Calculated elastic constant C13 and Debye temperature of crystals of three elements

The table below lists the elastic constant C13 and Debye temperature of 7 crystals of three elements, calculated with EAM in LAMMPS.

```
crystal	C13 (GPa)	elastic Debye temperature (K)
Al3CuPt (P3m1)	59.99	178.8
AlCu2Ag (R3m)	85.49	282.3
Ni2PdPt (R-3m)	122.30	291.1
Al2CuAg (R3m)	78.45	325.4
Co4AgPd3 (R-3m)	129.39	341.9
Fe3Co2Ni (P-3m1)	86.88	396.0
CoNi6Pd (P4/mmm)	144.38	404.6
```

In most cases, a higher Debye temperature is accompanied by a higher elastic constant C13. Compared with AlCu2Ag, Al2CuAg has the higher Debye temperature (325.4 K against 282.3 K) and nevertheless the lower elastic constant C13 (78.45 GPa against 85.49 GPa), contrary to the tendency. The Debye temperature ranges from 178.8 K for Al3CuPt to 404.6 K for CoNi6Pd.